The table gives the band gaps calculated for 6 crystals that contain lutetium. The calculations were performed with VASP at the r2SCAN+D4 level. The atomic positions and cell parameters had been optimized with r2SCAN before these calculations were performed. No calculation is involved in the mean atomic mass, which is fixed by the formula of each compound.

| crystal | structure | band gap (eV) | mean atomic mass (u) |
|---|---|---|---|
| CsLuC2O6 | C2/c | 5.01 | 42.8 |
| Lu2Si2O7 | C2/m | 5.31 | 47.1 |
| LaLu2AlO6 | Pmn2_1 | 4.18 | 61.2 |
| LuSi | Cmcm | 0.00 | 101.5 |
| LuAuSi | P-6m2 | 0.00 | 133.3 |
| LaLuBiAs | R3m | 0.00 | 149.4 |

In most cases, the mean atomic mass is lower where the band gap is larger. A deviation is observed for Lu2Si2O7 compared with CsLuC2O6. Its band gap is larger (5.31 eV against 5.01 eV), but its mean atomic mass (47.1 u) is higher than that of CsLuC2O6 (42.8 u). When the crystals are grouped, the 3 that contain oxygen show a mean band gap of 4.83 eV, while the remainder show 0.00 eV.